Calculations with TM in VASP were carried out for 9 crystals of two elements, and the resulting band gaps are collected in the table. Prior to these calculations, the geometries were relaxed using another method, HSE06. Unlike the other columns, the mean atomic mass is taken from the formula rather than from the calculations.

```
crystal             band gap (eV)  mean atomic mass (u)
MgF2 (rutile)               6.926                    21
SiO2 (C222_1)               5.510                    20
HfO2 (P2_1/c)               4.072                    70
CaO2 (C2/c)                 3.535                    24
Ta2O5 (C2/c)                3.266                    63
Ga2O3 (Pbcn)                2.683                    37
ZnS (zinc blende)           2.181                    49
ZnSe (zinc blende)          1.454                    72
Sn2Te5 (C2/m)               0.622                   125
```

Band gap and mean atomic mass run roughly against each other: the crystals with a larger band gap mostly have a lower mean atomic mass. An exception is found for HfO2 and Ga2O3: HfO2 has the larger band gap of the two (4.072 eV against 2.683 eV), yet its mean atomic mass is higher (70 u against 37 u).